**Worked example: the Fermi velocities of crystals of two elements**

The following table gives calculated values for the Fermi velocities of 12 crystals of two elements. The calculations were carried out in SIESTA with vdW-DF-cx. It should be mentioned that the crystal structures were taken from an earlier relaxation with PBE. The mean atomic mass given in the table is not a result of the calculations. It follows directly from the chemical formula.

| crystal | structure | mean atomic mass (u) | mean Fermi velocity (×10⁵ m/s) |
|---|---|---|---|
| NiCu | I4_1/amd | 61.12 | 1.98 |
| CoPd | C2/m | 82.68 | 2.59 |
| CuPt | I4_1/amd | 129.31 | 2.86 |
| NiO | rock salt | 37.35 | 3.20 |
| FeNi3 | Cu3Au type | 57.98 | 3.25 |
| CoRh | R-3m | 80.92 | 3.43 |
| MnPt3 | Cu3Au type | 160.04 | 3.91 |
| CoN | zinc blende | 36.47 | 4.96 |
| ScAg2 | I4/mmm | 86.90 | 5.03 |
| IrRu2 | CdI2 type | 131.45 | 5.83 |
| Cu2H | C2/m | 42.70 | 9.46 |
| Al2H | R-3m | 18.32 | 12.18 |

In this table, mean atomic mass and Fermi velocity show no clear relation to each other. The 3 crystals that contain nickel have a mean Fermi velocity of 2.81 ×10⁵ m/s, while the others have a mean of 5.58 ×10⁵ m/s. The Fermi velocity ranges from 1.98 ×10⁵ m/s for NiCu to 12.18 ×10⁵ m/s for Al2H.